Runs with LDA in the unnamed plane-wave code give the distance to the site's neighbours and change in volume per atom of 9 bismuth-doped crystals shown below.

| crystal | crystal structure | defect | mean distance to neighbours (Å) | change in volume (%) |
|---|---|---|---|---|
| PbTe | rock salt | Bi-doped, cell of 32 atoms | 3.16 | -0.48 |
| Mg2ZnCd2HgTe6 | C2 | Bi-doped, cell of 36 atoms | 3.00 | 2.12 |
| PdPtSi2 | Pmc2_1 | Bi-doped, cell of 32 atoms | 2.77 | 3.17 |
| Si3Ge4Sn | P3m1 | Bi-doped, cell of 32 atoms | 2.75 | 2.07 |
| Si4Ge3C | P-43m | Bi-doped, cell of 64 atoms | 2.58 | 1.21 |
| MoN | P6_3/mmc | Bi-doped, cell of 32 atoms | 2.36 | 3.76 |
| Nb2CN | R-3m | Bi-doped, cell of 28 atoms | 2.34 | 3.28 |
| TaNb2C3 | Immm | Bi-doped, +2% biaxial strain in the (001) plane, cell of 30 atoms | 2.34 | 1.40 |
| Si3SnC4 | P-43m | Bi-doped, cell of 64 atoms | 2.14 | 0.50 |

The change in volume per atom ranges from -0.48 % for Bi-doped PbTe to 3.76 % for Bi-doped MoN. In this set, changes in volume per atom do not follow distances to the site's neighbours in any clear way. The change in volume per atom of Bi-doped MoN, 3.76 %, differs clearly from that of Bi-doped TaNb2C3, 1.40 %, although their distances to the site's neighbours are close (2.36 Å and 2.34 Å).